Each of the 7 point defects in crystals that contain nickel in the table has its maximum atomic orbital moment and maximum atomic spin moment from a calculation with PBEsol+SOC, run in VASP. The structures used here come from an earlier relaxation with PBEsol.

```
crystal     crystal structure                                               defect  max. orbital moment of an atom (μB)  max. spin moment of an atom (μB)
BaNiO3                 P6_3mc                           Co-doped, cell of 30 atoms                                0.401                              0.60
V2NiTe2O10                P-1  O vacancy (next to 1 Ni and 2 Te), cell of 29 atoms                                0.153                              1.45
Ta2NiO6              P4_2/mnm                           Ga-doped, cell of 36 atoms                                0.127                              1.37
NiO                      R-3m                           Ca-doped, cell of 28 atoms                                0.126                              1.28
TaNi5                   F-43m                           Fe-doped, cell of 24 atoms                                0.095                              2.58
FeNi3              Cu3Au type                           Cd-doped, cell of 32 atoms                                0.060                              2.83
Ni                        fcc                                               3.7% W                                0.044                              0.58
```

Of all entries, Co-doped BaNiO3 shows the largest maximum atomic orbital moment and Ni with 3.7% W the smallest maximum atomic orbital moment. Sorting by maximum atomic spin moment leaves the maximum atomic orbital moment without a recognisable pattern. The 4 crystals that contain oxygen have a mean maximum atomic orbital moment of 0.202 μB, the others one of 0.066 μB.